**Maximum zone-centre phonon frequency without LO shift, formation energy and density across crystals that contain molybdenum**

This table gives maximum zone-centre phonon frequency without LO shift, formation energy and density for 7 crystals that contain molybdenum. Calculations done in SevenNet at the SevenNet-0 level.

```
crystal    structure  max. phonon at Γ, no LO shift (cm⁻¹)  formation energy (eV/atom)  density (g/cm³)
TiCr2MoC2       P4mm                                 760.2                       −0.39             6.97
CrMo5N6         C2/m                                 615.5                       −0.47             8.54
Al7Mo6          R-3m                                 492.7                       −0.18             6.41
ZrHfMoN3        P3m1                                 481.5                       −1.22             9.92
HfTiMoN3        Imm2                                 473.3                       −1.27             9.63
NbCo10Mo         R-3                                 256.4                       −0.06             9.22
PtRhMo2         Pmm2                                 169.2                       −0.36            13.37
```

Density and maximum zone-centre phonon frequency without LO shift tend to move in opposite directions here. There are exceptions. ZrHfMoN3 and NbCo10Mo go against this. Density: 9.92 g/cm³ for ZrHfMoN3, 9.22 g/cm³ for NbCo10Mo. Maximum zone-centre phonon frequency without LO shift: 481.5 cm⁻¹ for ZrHfMoN3, 256.4 cm⁻¹ for NbCo10Mo. So ZrHfMoN3 has the higher density but the higher maximum zone-centre phonon frequency without LO shift. Density runs from 6.41 g/cm³ for Al7Mo6 up to 13.37 g/cm³ for PtRhMo2.

A calculation like this does not prove a crystal can be made. Some entries here are paper crystals only.